The table below lists the electron affinity, band gap and ionisation energy of 7 films that contain sulfur, all of which were calculated with PBE+D4 in VASP. For the structures, I used geometries that had been relaxed earlier with PBEsol.

| crystal | crystal structure | film | electron affinity (eV) | band gap (eV) | ionisation energy (eV) |
|---|---|---|---|---|---|
| CaSO4(110) | F-43m | 9.0 Å | 2.6 | 4.035 | 6.650 |
| ZnS(11-20) | wurtzite | 3.8 Å | 3.1 | 3.186 | 6.263 |
| MgCdSeS(11-20) | R3m | 6.2 Å | 3.7 | 2.252 | 5.953 |
| Cd2SeS(11-20) | R3m | 4.2 Å | 3.8 | 2.027 | 5.790 |
| K3Ca3C3S2O7F3(11-20) | – | 8 Å, S at the surface | 2.1 | 3.390 | 5.532 |
| InS(001) | Pnnm | 7.9 Å | 4.2 | 1.314 | 5.527 |
| Na2S(001) | Pnma | 12.5 Å | 2.0 | 1.915 | 3.902 |

There is a tendency in the table for a larger band gap to go together with a higher ionisation energy, even if not every crystal fits it. When K3Ca3C3S2O7F3(11-20) and MgCdSeS(11-20) are compared, the tendency is reversed: K3Ca3C3S2O7F3(11-20) has the larger band gap, 3.390 eV against 2.252 eV, yet its ionisation energy is lower, 5.532 eV against 5.953 eV.